The table below lists the density of states near the Fermi level, distance to the site's neighbours, change in volume per atom and substitution energy of 7 point defects in crystals that contain oxygen, all calculated with r2SCAN+D3(BJ) in the unnamed plane-wave code.

| crystal | crystal structure | defect | DOS within 0.4 eV of the Fermi level (states/eV per atom) | mean distance to neighbours (Å) | change in volume (%) | substitution energy (eV) |
|---|---|---|---|---|---|---|
| SnO | P4/nmm | B-doped, cell of 32 atoms | 0.10 | 1.7295 | -0.8 | 0.08 |
| Ba2IrO4 | I4/mmm | F-doped, cell of 35 atoms | 0.40 | 2.2601 | 0.8 | -1.57 |
| La3AlO | Pm-3m | N-doped, cell of 40 atoms | 0.58 | 2.4886 | 0.5 | 2.75 |
| CdSn5O6 | Pmm2 | S-doped, cell of 24 atoms | 0.09 | 2.7166 | 5.3 | 2.33 |
| CaCu2O3 | Pmmn | N-doped, cell of 48 atoms | 0.27 | 1.8258 | 0.3 | 4.06 |
| VO2 | P4_2/mnm | P-doped, cell of 24 atoms | 0.29 | 2.3186 | 13.0 | 5.80 |
| La2BiO2 | I4/mmm | N-doped, cell of 25 atoms | 0.17 | 2.3169 | 1.8 | 4.33 |

The largest distance to the site's neighbours in this table is that of S-doped CdSn5O6, 2.7166 Å, while the smallest is that of B-doped SnO, 1.7295 Å. The change in volume per atom and the distance to the site's neighbours tend to rise together in this table, although not without exception. Compared with N-doped La3AlO, N-doped La2BiO2 has the larger change in volume per atom (1.8 % against 0.5 %), yet its distance to the site's neighbours of 2.3169 Å is smaller than the 2.4886 Å of N-doped La3AlO. The defects are neutral, and their energies are for atoms exchanged with the pure elements.